The formation energy, mean nearest-neighbour distance, degree of spin polarisation near the Fermi level and maximum zone-centre phonon frequency without LO shift of crystals of space group P4/mmm

For 6 crystals of space group P4/mmm, the formation energy, mean nearest-neighbour distance, degree of spin polarisation near the Fermi level and maximum zone-centre phonon frequency without LO shift were calculated with PBEsol in VASP. The values are collected in the following table.

```
crystal   formation energy (eV/atom)  mean nearest-neighbour distance (Å)  degree of spin polarisation (%)  max. phonon at Γ, no LO shift (cm⁻¹)
Nb2CoRu                        −0.11                                2.660                             7.61                                 219.0
Sc2CoSn                        −0.49                                2.798                             8.85                                 258.5
CoNi2Pt3                       −0.09                                2.606                            48.72                                 252.5
GdYN2                          −1.82                                2.445                            62.19                                 412.8
Co5Pd                           0.06                                2.442                            72.88                                 264.4
CoNi                            0.01                                2.425                            73.02                                 278.8
```

For most pairs of crystals, the one with the higher maximum zone-centre phonon frequency without LO shift also has the higher degree of spin polarisation near the Fermi level. One counterexample is Sc2CoSn, whose maximum zone-centre phonon frequency without LO shift of 258.5 cm⁻¹ is higher than that of CoNi2Pt3 (252.5 cm⁻¹). Its degree of spin polarisation near the Fermi level of 8.85 % is nevertheless lower than the 48.72 % found for CoNi2Pt3.